Results for mean nearest-neighbour distance and density of states near the Fermi level of crystals of two elements

The table below lists the mean nearest-neighbour distance and density of states near the Fermi level of 10 crystals of two elements. All values were calculated with HSEsol using VASP.

```
crystal,structure,mean nearest-neighbour distance (Å),DOS within 0.2 eV of the Fermi level (states/eV per atom)
Au3Sn,Fm-3m,2.8858,0.202
NbPt,CsCl type,2.7713,1.017
PdTe,NiAs type,2.7657,0.381
PdTe,rock salt,2.7422,0.474
NbPt,Pmma,2.7408,0.537
NbAl3,I4/mmm,2.6906,0.073
TiAl3,I4/mmm,2.6839,0.286
Al3W,I4/mmm,2.6777,0.498
Cu3Sn,Fm-3m,2.6239,0.163
PdTe,zinc blende,2.5571,0.625
```

No clear relation between the mean nearest-neighbour distance and the density of states near the Fermi level can be discerned in this table. The crystals NbPt (CsCl type) and PdTe (NiAs type) have nearly the same mean nearest-neighbour distance (2.7713 Å and 2.7657 Å), yet their densities of states near the Fermi level differ clearly (1.017 states/eV per atom and 0.381 states/eV per atom).